## Computed longitudinal speed of sound, bulk modulus, transverse speed of sound and Young's modulus for crystals of four elements

We calculated the longitudinal speed of sound, bulk modulus, transverse speed of sound and Young's modulus of 18 crystals of four elements using MACE-MPA-0 as implemented in MACE 0.3.16, and the results are collected in the following table.

```
crystal      structure  longitudinal speed of sound (km/s)  bulk modulus (GPa)  transverse speed of sound (km/s)  Young's modulus (GPa)
MgTiAl2O6       P4/mmm                                9.44                 192                               5.4                 285.38
TiSiSn2O8         C2/m                                7.87                 202                               4.4                 278.50
MnCoNiPt          Pmmm                                5.34                 198                               3.0                 268.63
ZrNiRuSi2        I-4m2                                6.66                 196                               3.5                 218.89
Ti2Cr6CN3           C2                                6.47                 164                               3.4                 191.51
Mg4SiSnO8         C2/m                                7.75                 143                               4.3                 188.68
Hf2NbWO8            P1                                5.32                 168                               2.7                 172.99
Al2SiSnO6           R3                                7.26                 173                               3.6                 164.53
LiMgOs2O6          R32                                5.46                 170                               2.6                 147.99
Al2Ga4Sb3P3         Cm                                5.05                  67                               2.8                  85.52
MgZnCd2O4           P1                                5.09                 102                               2.3                  79.59
Mn2CdFe4Pb        R-3m                                3.93                 110                               1.7                  73.30
Al2Ga2Sb3P        Amm2                                4.49                  54                               2.5                  70.18
CsLaNi4As4        C2/m                                3.78                  66                               1.8                  61.02
HfMoTe2Se2        P2/m                                2.64                  27                               1.6                  44.06
HfPtSe2S2         Imm2                                2.88                  39                               1.5                  40.63
Cd2AgAuSb2         R3m                                2.96                  63                               1.1                  28.07
Cu6BiSbTe8        Amm2                                2.98                  42                               1.3                  27.05
```

In general, a higher transverse speed of sound goes along with a higher Young's modulus in this set. Not all pairs follow the trend. For Mg4SiSnO8, the transverse speed of sound is higher than for MnCoNiPt (4.3 km/s against 3.0 km/s), while the Young's modulus of Mg4SiSnO8 (188.68 GPa) is lower than that of MnCoNiPt (268.63 GPa). An additional exception appears for Al2SiSnO6 and Ti2Cr6CN3, where the higher transverse speed of sound belongs to Al2SiSnO6 (3.6 km/s, as opposed to 3.4 km/s) even though the Young's modulus of Al2SiSnO6 is lower (164.53 GPa compared with 191.51 GPa). For the 3 crystals that contain titanium, the mean Young's modulus amounts to 251.80 GPa, whereas the other crystals have a mean of 111.41 GPa. Among the crystals in the table, MgTiAl2O6 has the highest Young's modulus (285.38 GPa), whereas Cu6BiSbTe8 has the lowest (27.05 GPa).